Table of density of states near the Fermi level and maximum shift of a host atom for titanium vacancies in crystals that contain nitrogen

The table below lists the density of states near the Fermi level and maximum shift of a host atom of 14 titanium vacancies in crystals that contain nitrogen. All values were calculated with r2SCAN in VASP.

| crystal | crystal structure | defect | DOS within 0.4 eV of the Fermi level (states/eV per atom) | max. shift of a host atom (Å) |
|---|---|---|---|---|
| Ti4C3N | Pm-3m | Ti vacancy (next to 6 C), cell of 31 atoms | 0.254 | 0.049 |
| Ti2CN | R-3m | Ti vacancy (next to 6 C), cell of 31 atoms | 0.263 | 0.074 |
| TiTaCN | P4/mmm | Ti vacancy, cell of 31 atoms | 0.317 | 0.082 |
| Ti8N5 | P-4m2 | Ti vacancy (site 3 of 4), cell of 25 atoms | 0.560 | 0.092 |
| HfTi3N4 | Pm-3m | Ti vacancy, cell of 31 atoms | 0.402 | 0.093 |
| Ti4CN3 | Cmmm | Ti vacancy (next to 1 C and 5 N), cell of 31 atoms | 0.303 | 0.096 |
| Ti3CN2 | P-3m1 | Ti vacancy (next to 3 C and 3 N), cell of 23 atoms | 0.230 | 0.102 |
| ZrHfTiN3 | P3m1 | Ti vacancy, cell of 23 atoms | 0.283 | 0.105 |
| ZrTi3C3N | R3m | Ti vacancy (site 3 of 3), cell of 31 atoms | 0.192 | 0.113 |
| Hf2TiCN2 | P3m1 | Ti vacancy, cell of 23 atoms | 0.154 | 0.114 |
| Hf2Ti2CN3 | R3m | Ti vacancy (next to 3 C and 3 N), cell of 31 atoms | 0.285 | 0.118 |
| ZrTiN2 | Amm2 | Ti vacancy (site 1 of 3), cell of 23 atoms | 0.314 | 0.138 |
| Zr3TiN4 | Pm-3m | Ti vacancy, cell of 31 atoms | 0.359 | 0.149 |
| ZrTiNO | R3m | Ti vacancy, cell of 27 atoms | 0.346 | 0.190 |

The density of states near the Fermi level ranges from 0.154 states/eV per atom for the Ti vacancy in Hf2TiCN2 to 0.560 states/eV per atom for the Ti vacancy in Ti8N5. Knowing the density of states near the Fermi level of a crystal in this table tells you little about its maximum shift of a host atom. If we separate out the 8 crystals that contain carbon, their mean density of states near the Fermi level comes to 0.250 states/eV per atom, against 0.377 states/eV per atom for the rest.